## Crystals of space group I4/mcm: c-axis product of resistivity and mean free path, c-axis Drude plasma energy and transverse speed of sound

For 9 crystals of space group I4/mcm, the c-axis product of resistivity and mean free path, c-axis Drude plasma energy and transverse speed of sound were calculated with PBEsol, using VASP 6.6.1. The results are given in the following table.

<table>
<tr><th>crystal</th><th>c-axis product of resistivity and mean free path (×10⁻¹⁶ Ω m²)</th><th>c-axis Drude plasma energy (eV)</th><th>transverse speed of sound (km/s)</th></tr>
<tr><td>Ta2Si</td><td>16.13</td><td>3.9</td><td>2.916</td></tr>
<tr><td>In2Co</td><td>17.70</td><td>4.1</td><td>2.318</td></tr>
<tr><td>Ta2Ni</td><td>8.11</td><td>4.4</td><td>2.395</td></tr>
<tr><td>Hf2Si</td><td>10.96</td><td>4.9</td><td>2.999</td></tr>
<tr><td>In2Rh</td><td>14.66</td><td>5.1</td><td>2.117</td></tr>
<tr><td>Hf2Ge</td><td>10.15</td><td>5.2</td><td>2.814</td></tr>
<tr><td>In2Ir</td><td>12.93</td><td>5.3</td><td>1.961</td></tr>
<tr><td>Na2Zn</td><td>8.98</td><td>6.9</td><td>2.046</td></tr>
<tr><td>InAu2</td><td>10.18</td><td>7.7</td><td>1.526</td></tr>
</table>

The highest transverse speed of sound in the table was found for Hf2Si (2.999 km/s), the lowest for InAu2 (1.526 km/s). On the whole, the transverse speed of sound decreased as the c-axis Drude plasma energy increased, so that crystals with a higher c-axis Drude plasma energy mostly had a lower transverse speed of sound. A comparison of Hf2Si and In2Co gave a contrary result: Hf2Si had a higher c-axis Drude plasma energy (4.9 eV, against 4.1 eV for In2Co), but its transverse speed of sound was higher (2.999 km/s, against 2.318 km/s).